The table below lists lattice parameter b and volume per atom for 12 crystals of space group Pmmm. All values were calculated with optB88-vdW in VASP 6.6.1.

| crystal | b (Å) | volume per atom (Å³) |
|---|---|---|
| FeNiPt2 | 3.684 | 13.71 |
| Ti2SiGe | 3.764 | 15.66 |
| NiPdPt2 | 3.790 | 14.52 |
| ZnSnB4 | 3.930 | 10.98 |
| TaVW2 | 4.477 | 15.89 |
| TiTaW2 | 4.513 | 16.52 |
| TaW2Mo | 4.517 | 16.47 |
| Cu3SiTe | 4.553 | 18.24 |
| Cu3GeTe | 4.826 | 19.68 |
| ZrTaSiGe | 4.921 | 17.77 |
| Al4CoNi2Cu | 5.771 | 12.20 |
| Al4CoNi2Ir | 5.807 | 12.41 |

I see no clear relation between lattice parameter b and volume per atom in this table.